**Density of states near the Fermi level and Fermi velocity for a set of crystals that contain gallium**

This table holds calculated values for 8 crystals that contain gallium. It gives their density of states near the Fermi level and Fermi velocity. WC in Elk was used. Before these calculations, the structures were relaxed with r2SCAN. The mean atomic mass is not a calculated result. It follows from the formula.

```
crystal     structure  DOS within 0.2 eV of the Fermi level (states/eV per atom)  mean atomic mass (u)  mean Fermi velocity (×10⁵ m/s)
Ga2Pt    antifluorite                                                       0.39                 111.5                          10.330
GaPd        CsCl type                                                       0.33                  88.1                           8.883
Ga2TeS         P4/mmm                                                       0.35                  74.8                           8.874
ScGaPt2       Heusler                                                       0.45                 126.2                           7.008
YGa2           P6/mmm                                                       0.40                  76.1                           6.492
Ta3Ga            Cmmm                                                       0.86                 153.1                           4.340
Ti2GaMo        P4/mmm                                                       0.66                  65.4                           3.588
V3Ga             Cmmm                                                       1.03                  55.6                           3.025
```

Crystals with a higher density of states near the Fermi level mostly have a lower Fermi velocity. The tendency does not hold for Ga2Pt and GaPd. The density of states near the Fermi level of Ga2Pt is higher (0.39 states/eV per atom, against 0.33 states/eV per atom for GaPd). Its Fermi velocity is higher (10.330 ×10⁵ m/s, against 8.883 ×10⁵ m/s). The largest value of the density of states near the Fermi level is 1.03 states/eV per atom, for V3Ga. The smallest is 0.33 states/eV per atom, for GaPd.